The table below holds 17 crystals that contain nitrogen. Its columns give the formation energy, density and volume per atom. The values come from calculations with PBE in VASP. Mean atomic mass needs no calculation of the crystal. The formula fixes it. Expect PBE to give slightly large volumes. The densities follow and come out slightly low.

```
crystal      structure  mean atomic mass (u)  formation energy (eV/atom)  density (g/cm³)  volume per atom (Å³)
Li6I3N            I4/m                 43.63                      -0.959             3.34                21.684
YScBN3              Pm                 31.12                      -0.998             3.96                13.055
ScAlN2            Pmmn                 24.99                      -1.480             4.12                10.064
YSc4Al2N7         I4mm                 30.05                      -1.522             4.39                11.378
AlIn2AsN4           Pm                 48.45                      -0.043             5.50                14.638
YSc4GaIn2N8       Immm                 42.51                      -1.012             5.79                12.200
Ag6AsNO8           P23                 54.01                      -0.289             6.34                14.136
GaIn2N3           Imm2                 56.90                      -0.057             6.50                14.543
Ga2InN3           Immm                 49.38                       0.167             7.51                10.921
ZrHfTi2N2         P2_1                 65.58                      -1.248             7.69                14.151
Cu6PdRhN2       P4/mmm                 61.86                       0.225             8.82                11.649
ZrTi2Ta2N5        Immm                 61.89                      -1.394             9.68                10.618
HfTiN2            P3m1                 63.59                      -1.723             9.88                10.692
TaVN2            P-6m2                 64.98                      -1.113            10.92                 9.882
Ta2Nb2CN3        P-6m2                 75.22                      -0.838            11.26                11.097
Ta2CrN3           Immm                 75.99                      -0.741            12.30                10.258
Hf3C2N            Immm                 95.58                      -1.328            12.95                12.260
```

The density and the mean atomic mass tend to go together. A higher density mostly comes with a higher mean atomic mass. Compare YSc4Al2N7 with Li6I3N. The density of YSc4Al2N7 is higher, 4.39 g/cm³ against 3.34 g/cm³. But the mean atomic mass of YSc4Al2N7 is lower, 30.05 u against 43.63 u. Density is mean atomic mass divided by volume per atom. Li6I3N has the heavier atoms. But its volume per atom is 21.684 Å³, compared with 11.378 Å³ for YSc4Al2N7. That larger volume makes Li6I3N the less dense crystal. The 4 crystals that contain tantalum have a mean density of 11.04 g/cm³. The others have a mean of 6.68 g/cm³.